Table of density and volume per atom for crystals that contain oxygen

Calculations with PBE in VASP provided the density and volume per atom of the 13 crystals that contain oxygen in the table. The mean atomic mass in the table is determined by the composition alone and is not an output of the calculations.

| crystal | density (g/cm³) | mean atomic mass (u) | volume per atom (Å³) |
|---|---|---|---|
| CuO (R-3m) | 6.9 | 40 | 9.6 |
| SnO2 (P4mm) | 4.1 | 50 | 20.2 |
| Hf3Ta2O (Fmmm) | 12.3 | 152 | 20.6 |
| Be2CdO3 (P-3m1) | 5.9 | 30 | 8.4 |
| Tl3O2 (R-3c) | 8.4 | 129 | 25.5 |
| Na4AlO (P-3m1) | 1.6 | 22 | 22.9 |
| Zn3O (Pm-3n) | 6.4 | 53 | 13.7 |
| MgO (I4/mmm) | 3.5 | 20 | 9.6 |
| Ni2Te2O (I4/mmm) | 7.3 | 78 | 17.7 |
| Hf2O (Pnnm) | 13.4 | 124 | 15.4 |
| HfSiO4 (I-4m2) | 6.5 | 45 | 11.5 |
| MgO (Pnma) | 3.0 | 20 | 11.3 |
| Cu5SnO2 (P-3m1) | 6.9 | 59 | 14.1 |

Of the crystals in the table, Hf2O has the highest density (13.4 g/cm³) and Na4AlO the lowest density (1.6 g/cm³). The density tends to increase with the mean atomic mass: crystals whose mean atomic mass is higher mostly have a higher density. Although the mean atomic mass of Zn3O (53 u) is higher than that of CuO (40 u), the density of Zn3O (6.4 g/cm³) is lower than that of CuO (6.9 g/cm³). The lower density of Zn3O relative to CuO despite its heavier atoms is explained by the volume per atom: 13.7 Å³ for Zn3O and 9.6 Å³ for CuO. For the 3 crystals that contain hafnium, the mean density is 10.7 g/cm³. For the remaining crystals it is 5.4 g/cm³. Volumes calculated with PBE tend to exceed measured values slightly, so the densities are slightly underestimated.